Let's look at 8 crystals of space group C2/m. We use GPAW with GLLB-SC to calculate their effective electron mass, minimum direct gap and effective hole mass, and the table sums them up. The structures we start from come out of an earlier relaxation with r2SCAN+D3(BJ), not with the method used here.

```json
[
  {"crystal": "GeSnSe2S2", "electron mass (mₑ)": 0.46, "minimum direct gap (eV)": 0.93, "hole mass (mₑ)": 0.497},
  {"crystal": "GaTe", "electron mass (mₑ)": 0.24, "minimum direct gap (eV)": 1.63, "hole mass (mₑ)": 0.376},
  {"crystal": "BiBr3", "electron mass (mₑ)": 0.73, "minimum direct gap (eV)": 4.47, "hole mass (mₑ)": 2.591},
  {"crystal": "ZnPS3", "electron mass (mₑ)": 0.32, "minimum direct gap (eV)": 3.81, "hole mass (mₑ)": 0.715},
  {"crystal": "BiSbTe3", "electron mass (mₑ)": 0.12, "minimum direct gap (eV)": 0.59, "hole mass (mₑ)": 0.144},
  {"crystal": "W2TeS3", "electron mass (mₑ)": 0.58, "minimum direct gap (eV)": 1.67, "hole mass (mₑ)": 0.861},
  {"crystal": "NbS2Cl2", "electron mass (mₑ)": 1.91, "minimum direct gap (eV)": 2.45, "hole mass (mₑ)": 2.199},
  {"crystal": "ZrSeS", "electron mass (mₑ)": 0.68, "minimum direct gap (eV)": 1.56, "hole mass (mₑ)": 0.768}
]
```

The effective electron mass runs from 0.12 mₑ for BiSbTe3 up to 1.91 mₑ for NbS2Cl2. If we compare any two crystals, the one with the larger effective hole mass most often has the larger effective electron mass as well. Not every pair follows it. BiBr3 has an effective hole mass of 2.591 mₑ and NbS2Cl2 one of 2.199 mₑ, but the effective electron mass of BiBr3 is 0.73 mₑ, which is smaller than the 1.91 mₑ of NbS2Cl2. We get a mean effective electron mass of 0.31 mₑ for the 3 crystals that contain tellurium and 0.82 mₑ for all the others.